## The band gap and maximum atomic spin moment of crystals of space group Cmcm

The table lists the band gap and maximum atomic spin moment of 13 crystals of space group Cmcm, calculated with r2SCAN in GPAW.

```
crystal  band gap (eV)  max. spin moment of an atom (μB)
NaV2O5            0.45                             0.574
VFeO4             0.85                             4.095
VCdO3             1.09                             0.998
FeHO2             0.67                             4.135
FePO4             0.57                             4.154
MgVO3             1.81                             1.002
VCrO4             1.46                             2.678
CrSbO4            1.04                             2.700
CoSO4             1.56                             2.658
VPO4              0.61                             1.842
CrPO4             1.80                             2.739
CrAsO4            1.49                             2.727
CaRhO3            0.00                             0.602
```

The maximum atomic spin moment ranges from 0.574 μB for NaV2O5 to 4.154 μB for FePO4. No clear connection between the band gap and the maximum atomic spin moment can be read from this table.